Calculated formation energy, density and mean nearest-neighbour distance of crystals that contain lead

The data cover 15 crystals that contain lead. Their formation energy, density and mean nearest-neighbour distance were computed in the unnamed plane-wave code at the PBEsol level. Unlike the other columns, the mean atomic mass is fixed by the formula.

```
crystal	structure	formation energy (eV/atom)	mean atomic mass (u)	density (g/cm³)	mean nearest-neighbour distance (Å)
VPbN2F2	Pm	-0.99	54	6.47	1.96
HfTi2NbPb4O12	Amm2	-2.34	69	8.79	2.03
HfRuPb2O6	P4/mmm	-1.74	79	10.05	2.16
CaNb2PbO6	P4/mmm	-2.44	53	6.81	2.16
SrNb2PbO6	Fm-3m	-2.49	58	7.32	2.18
Pb3O4	P4_2/mbc	-1.06	98	8.75	2.19
Ba2HfPbO6	P4/mmm	-2.59	76	8.40	2.26
TaNbPb2S4	P-6m2	-0.98	102	7.98	2.56
Ge2SnPb	Pm	0.19	118	6.56	2.61
HgPb2Cl6	I4/mmm	-0.84	92	5.71	2.72
GeSnPb2	P-6m2	0.25	151	7.60	2.79
CdAg5Pb2	Pmm2	0.05	133	11.05	2.91
Cd2Pb2Te3Se	Pmmm	-0.33	138	7.88	3.02
SnPb4Se5	R-3m	-0.52	134	7.97	3.03
Na9Pb4	Cmcm	-0.16	80	4.55	3.20
```

Crystals with a larger mean nearest-neighbour distance mostly have a higher mean atomic mass as well. This is a tendency, and exceptions occur. Na9Pb4 and Ge2SnPb form an exception. The mean nearest-neighbour distance of Na9Pb4 is 3.20 Å, against 2.61 Å for Ge2SnPb. The mean atomic mass of Na9Pb4 is 80 u, which is lower than the 118 u of Ge2SnPb. The comparison of HgPb2Cl6 with TaNbPb2S4 gives another counterexample. For mean nearest-neighbour distance, the values are 2.72 Å for HgPb2Cl6 and 2.56 Å for TaNbPb2S4, so the mean nearest-neighbour distance of HgPb2Cl6 is larger. For mean atomic mass, the values are 92 u for HgPb2Cl6 and 102 u for TaNbPb2S4, so the mean atomic mass of HgPb2Cl6 is lower. The mean nearest-neighbour distance is almost equal for CaNb2PbO6 (2.16 Å) and Pb3O4 (2.19 Å). The mean atomic mass is 53 u for CaNb2PbO6 and 98 u for Pb3O4.

Calculations of this kind do not show whether all of these crystals can be made. Some of them exist only on paper.